# The volume per atom and density of crystals that contain bismuth compared

Consider the 16 crystals that contain bismuth in the table below, whose volume per atom and density have been obtained from PBE calculations run in VASP.

```
crystal        structure  volume per atom (Å³)  density (g/cm³)
Cs2AuBiI6         P4/mmm                  46.4              5.1
MgNiBi      half-Heusler                  20.6              7.8
Zn2BiBr             R-3m                  25.8              6.8
CaLaBi2O6          Fm-3m                  17.1              6.7
CePdBi      half-Heusler                  27.0              9.3
Cs3BiCl6           Fm-3m                  43.1              3.2
PdBi           CsCl type                  21.7             12.1
InNi2Bi             Immm                  17.7             10.3
AlTlBi2           P4/mmm                  29.2              9.2
InPd2BiSb2           R3m                  24.5              8.8
Mn2BiSb            P-6m2                  21.8              8.4
Co3Bi2P2            C2/m                  17.7              8.8
KHf2BiSe6         P4/mmm                  28.4              6.3
GaInBiAs             R3m                  31.5              6.2
Ba3Sr2Bi3          P-4m2                  43.8              5.7
Ga3Bi2As            Imm2                  30.0              6.5
```

Broadly speaking, the crystals with a larger volume per atom are those with a lower density, though the link is a tendency rather than a rule. A case that runs against it is CePdBi, whose volume per atom of 27.0 Å³ exceeds the 17.1 Å³ of CaLaBi2O6, while its density of 9.3 g/cm³ is higher than the value for CaLaBi2O6, 6.7 g/cm³. The larger volume per atom of CePdBi would by itself lower its density, yet CePdBi is still denser than CaLaBi2O6. What makes the difference is that its atoms are heavier on average, 151.8 u against 69.3 u, and since density is mean atomic mass divided by volume per atom, this is enough to reverse the order. The same kind of reversal occurs for AlTlBi2 relative to MgNiBi. Here AlTlBi2 is the crystal with the larger volume per atom, 29.2 Å³ as opposed to 20.6 Å³, while its density turns out to be higher than that of MgNiBi (9.2 g/cm³ against 7.8 g/cm³). Why is AlTlBi2 denser than MgNiBi when its atoms have more room? The answer is the mass of those atoms. With a mean atomic mass of 162.3 u, against 97.3 u for MgNiBi, the numerator in mean atomic mass over volume per atom grows by more than the denominator, and the density of AlTlBi2 comes out higher. For the 3 crystals that contain palladium, the density averages 10.1 g/cm³, whereas the remaining crystals have a mean of 7.0 g/cm³.